Maximum shift of a host atom and outward shift of the neighbours of gold vacancies, calculated values

For 17 gold vacancies, we calculated the maximum shift of a host atom and outward shift of the neighbours with PBEsol, using Quantum ESPRESSO. The results are given below.

| crystal | crystal structure | defect | max. shift of a host atom (Å) | mean outward shift of neighbours (Å) |
|---|---|---|---|---|
| ZnAu | NiAs type | Au vacancy, cell of 31 atoms | 0.16 | -0.140 |
| CaAuAs | P6_3/mmc | Au vacancy, cell of 23 atoms | 0.13 | -0.128 |
| CuAuO | Cmme | Au vacancy, cell of 23 atoms | 0.25 | -0.250 |
| LaAl3Au | I4mm | Au vacancy, cell of 24 atoms | 0.27 | -0.223 |
| Mg6AgAu | P4/mmm | Au vacancy, cell of 31 atoms | 0.15 | 0.068 |
| Au2O | Pn-3m | Au vacancy, cell of 23 atoms | 0.30 | -0.299 |
| Ag3Au | P-6m2 | Au vacancy, cell of 35 atoms | 0.06 | -0.045 |
| GaAu5 | R32 | Au vacancy (next to 10 Au and 2 Ga), cell of 23 atoms | 0.17 | -0.073 |
| Ni2AuSn | Heusler | Au vacancy, cell of 31 atoms | 0.05 | -0.050 |
| Ti3Au | Pm-3n | Au vacancy, cell of 31 atoms | 0.02 | 0.022 |
| Al2Au | antifluorite | Au vacancy, cell of 23 atoms | 0.11 | -0.112 |
| In3Au2Sn | R3m | Au vacancy (next to 7 In and 1 Sn), cell of 23 atoms | 0.18 | -0.135 |
| HfAu2 | I4/mmm | Au vacancy, cell of 26 atoms | 0.11 | -0.044 |
| Au2Pb | cubic Laves | Au vacancy, cell of 23 atoms | 0.08 | -0.074 |
| Au | fcc | Au vacancy, cell of 26 atoms | 0.05 | -0.050 |
| MnAu | CsCl type | Au vacancy, cell of 31 atoms | 0.08 | -0.077 |
| Co3Au | Cu3Au type | Au vacancy, cell of 31 atoms | 0.10 | -0.099 |

The largest outward shift of the neighbours in the set belongs to the Au vacancy in Mg6AgAu, at 0.068 Å, while the Au vacancy in Au2O has the smallest outward shift of the neighbours, at -0.299 Å. Crystals with a larger outward shift of the neighbours tend to have a smaller maximum shift of a host atom. The Au vacancy in Mg6AgAu departs from this trend. Its outward shift of the neighbours is larger than that of the Au vacancy in Au2Pb (0.068 Å against -0.074 Å), yet its maximum shift of a host atom is larger (0.15 Å against 0.08 Å).